The table below lists the volume per atom and density of 14 crystals with the bcc structure, all calculated with revPBE in the unnamed code.

```
crystal,volume per atom (Å³),density (g/cm³)
Na,39.26,1.0
Sr,57.07,2.5
Al,17.20,2.6
C,6.79,2.9
Ti,17.71,4.5
V,13.68,6.2
As,19.32,6.4
Zn,15.91,6.8
Te,29.06,7.3
Lu,30.64,9.5
Ag,18.58,9.6
Tl,33.07,10.3
Bi,32.25,10.8
Hf,22.83,13.0
```

The density is highest for Hf (13.0 g/cm³) and lowest for Na (1.0 g/cm³). Knowing the volume per atom of a crystal here tells us little about its density, since the two do not appear to be related in any clear way. The density of a crystal follows directly from two numbers: the mean atomic mass and the volume per atom. Dividing the first, in u, by the second, in Å³, and multiplying by 1.6605 gives g/cm³.